Using VASP, the maximum atomic spin moment and density of states near the Fermi level of 17 point defects in crystals that contain iron were calculated with r2SCAN. The results are tabulated below. The calculations were performed on structures relaxed in advance with PBEsol.

```
crystal      crystal structure                                           defect  max. spin moment of an atom (μB)  DOS within 0.4 eV of the Fermi level (states/eV per atom)
BaYFeCuO5                 P4mm                                            20% N                             3.076                                                        0.2
SrFeO2                  P4/mmm                       Ga-doped, cell of 32 atoms                             3.360                                                        0.3
Fe6Ge2B                  P-62m      Fe vacancy (13-fold site), cell of 26 atoms                             2.525                                                        0.5
FeNi3                   P4/mmm  25% Ga, +2.4% biaxial strain in the (001) plane                             3.149                                                        0.6
Fe5Co4Ni                P4/mmm                                           20% Cu                             3.006                                                        0.6
Fe3Co2Ni7                 Pmmm                                         14.3% Au                             3.130                                                        0.6
Fe5Si3                P6_3/mcm                       Mn-doped, cell of 32 atoms                             2.282                                                        0.6
Fe2Co3Ni3                 P4mm                                         16.7% Zn                             2.929                                                        0.7
Fe5Co2Ni3               P4/mmm                                           20% Zn                             2.895                                                        0.7
MnFeCo3Ni3               P-4m2                                         16.7% Cu                             3.472                                                        0.7
Fe2Ni3Pt3                 P4mm                                         16.7% Au                             3.383                                                        0.7
FeCoNi                    I4mm                                           20% Zn                             2.812                                                        0.7
Fe2Co2Ni7Pt               Pmm2                                         14.3% Cu                             3.114                                                        0.7
Fe2CoNi                 P4/mmm                                         12.5% Ga                             2.801                                                        0.8
Fe3Ni13                  P-6m2                       Co-doped, cell of 48 atoms                             3.111                                                        0.8
FePd3               Cu3Au type                       Ni-doped, cell of 32 atoms                             3.470                                                        0.8
FePd                      R-3m                                           25% Ni                             3.046                                                        0.8
```

Of the listed crystals, MnFeCo3Ni3 with 16.7% Cu has the largest maximum atomic spin moment, at 3.472 μB, and Mn-doped Fe5Si3 the smallest, at 2.282 μB. No clear relation between the maximum atomic spin moment and the density of states near the Fermi level is seen in this table. Although the maximum atomic spin moment is almost equal for BaYFeCuO5 with 20% N (3.076 μB) and FePd with 25% Ni (3.046 μB), the density of states near the Fermi level differs clearly, at 0.2 states/eV per atom against 0.8 states/eV per atom.